Calculated formation energy, band gap, lattice parameter a and density for crystals of space group R-3m that contain sulfur

The table lists formation energy, band gap, lattice parameter a and density for 7 crystals of space group R-3m that contain sulfur, calculated with r2SCAN+rVV10 in VASP.

| crystal | formation energy (eV/atom) | band gap (eV) | a (Å) | density (g/cm³) |
|---|---|---|---|---|
| GeSb2S4 | −0.125 | 0.00 | 3.45 | 4.661 |
| LiInS2 | −1.155 | 2.12 | 3.74 | 4.166 |
| LiYS2 | −2.193 | 2.29 | 3.89 | 3.302 |
| Pb4P2Te2S5 | −0.349 | 0.28 | 4.01 | 6.636 |
| Pb4As2Te2S5 | −0.447 | 0.39 | 4.08 | 6.841 |
| Pb4Sb2Te2S5 | −0.523 | 0.43 | 4.19 | 6.856 |
| Pb4Bi2Te2S5 | −0.580 | 0.65 | 4.23 | 7.456 |

In most cases a larger lattice parameter a comes with a higher density. LiYS2 and GeSb2S4 run against this: LiYS2 has the larger lattice parameter a (3.89 Å against 3.45 Å), yet its density is lower, 3.302 g/cm³ against 4.661 g/cm³. Along Pb4P2Te2S5 4.01 Å, Pb4As2Te2S5 4.08 Å, Pb4Sb2Te2S5 4.19 Å, Pb4Bi2Te2S5 4.23 Å, one element moves down its group and the lattice parameter a rises at each step. The lattice parameter a spans 3.45 Å (GeSb2S4) to 4.23 Å (Pb4Bi2Te2S5).